## Calculated density and net spin moment per atom for crystals of space group C2/m

For 6 crystals of space group C2/m, the density and net spin moment per atom were calculated with LDA, using SIESTA 5.4.2. The results are collected in the table that follows.

| crystal | density (g/cm³) | net moment per atom (μB) |
|---|---|---|
| Al2NiS4 | 3.7 | 0.0 |
| Co3Se4 | 7.6 | 0.1 |
| HfV3O8 | 6.3 | 0.2 |
| VO2 | 4.2 | 0.3 |
| Ni3Pt2 | 15.6 | 0.5 |
| Co5Cu | 9.8 | 1.2 |

- As a rule, though not without exceptions, the net spin moment per atom rises with the density.
- The trend fails for Co3Se4 against VO2: Co3Se4 leads in density (7.6 g/cm³ against 4.2 g/cm³), but its net spin moment per atom is smaller (0.1 μB against 0.3 μB).
- The density ranges from 3.7 g/cm³ for Al2NiS4 to 15.6 g/cm³ for Ni3Pt2.

Volumes obtained with LDA tend to be a little smaller than measured ones, so the corresponding densities are somewhat high.